Listed here are 12 crystals of space group R3m together with their density of states near the Fermi level, density and volume per atom. The calculations used vdW-DF-cx as implemented in SIESTA. Unlike the other columns, the mean atomic mass needs no calculation beyond the formula.

```json
[
  {"crystal": "SnB4C2", "mean atomic mass (u)": 26.57, "DOS within 0.2 eV of the Fermi level (states/eV per atom)": 0.2, "density (g/cm³)": 4.7, "volume per atom (Å³)": 9.485},
  {"crystal": "AlAuPCl", "mean atomic mass (u)": 72.59, "DOS within 0.2 eV of the Fermi level (states/eV per atom)": 0.2, "density (g/cm³)": 6.2, "volume per atom (Å³)": 19.432},
  {"crystal": "CuGeAsTe", "mean atomic mass (u)": 84.67, "DOS within 0.2 eV of the Fermi level (states/eV per atom)": 0.3, "density (g/cm³)": 5.6, "volume per atom (Å³)": 25.238},
  {"crystal": "Al2CuS4", "mean atomic mass (u)": 35.11, "DOS within 0.2 eV of the Fermi level (states/eV per atom)": 0.3, "density (g/cm³)": 3.1, "volume per atom (Å³)": 18.812},
  {"crystal": "Si3SnPbC3", "mean atomic mass (u)": 55.77, "DOS within 0.2 eV of the Fermi level (states/eV per atom)": 0.2, "density (g/cm³)": 6.1, "volume per atom (Å³)": 15.296},
  {"crystal": "BiSbSe3", "mean atomic mass (u)": 113.53, "DOS within 0.2 eV of the Fermi level (states/eV per atom)": 0.2, "density (g/cm³)": 7.1, "volume per atom (Å³)": 26.678},
  {"crystal": "In2PN", "mean atomic mass (u)": 68.66, "DOS within 0.2 eV of the Fermi level (states/eV per atom)": 0.1, "density (g/cm³)": 5.5, "volume per atom (Å³)": 20.717},
  {"crystal": "CuGeAsSe", "mean atomic mass (u)": 72.52, "DOS within 0.2 eV of the Fermi level (states/eV per atom)": 0.2, "density (g/cm³)": 5.4, "volume per atom (Å³)": 22.431},
  {"crystal": "ReMoS4", "mean atomic mass (u)": 68.40, "DOS within 0.2 eV of the Fermi level (states/eV per atom)": 0.6, "density (g/cm³)": 6.6, "volume per atom (Å³)": 17.300},
  {"crystal": "GaIn4Sb4As", "mean atomic mass (u)": 109.10, "DOS within 0.2 eV of the Fermi level (states/eV per atom)": 0.0, "density (g/cm³)": 5.5, "volume per atom (Å³)": 33.077},
  {"crystal": "HfTiTa2Si4", "mean atomic mass (u)": 87.57, "DOS within 0.2 eV of the Fermi level (states/eV per atom)": 0.6, "density (g/cm³)": 8.4, "volume per atom (Å³)": 17.229},
  {"crystal": "AlCuBrN", "mean atomic mass (u)": 46.11, "DOS within 0.2 eV of the Fermi level (states/eV per atom)": 0.4, "density (g/cm³)": 4.6, "volume per atom (Å³)": 16.640}
]
```

The largest volume per atom in the table belongs to GaIn4Sb4As, at 33.077 Å³, and the smallest to SnB4C2, at 9.485 Å³. On the whole, volume per atom follows mean atomic mass: where the mean atomic mass is higher, the volume per atom tends to be larger. HfTiTa2Si4 and In2PN go against this: HfTiTa2Si4 has the higher mean atomic mass of the two (87.57 u against 68.66 u), yet its volume per atom is smaller, 17.229 Å³ against 20.717 Å³. Averaged over the 3 crystals that contain arsenic, the volume per atom is 26.915 Å³. The remaining crystals average 17.954 Å³.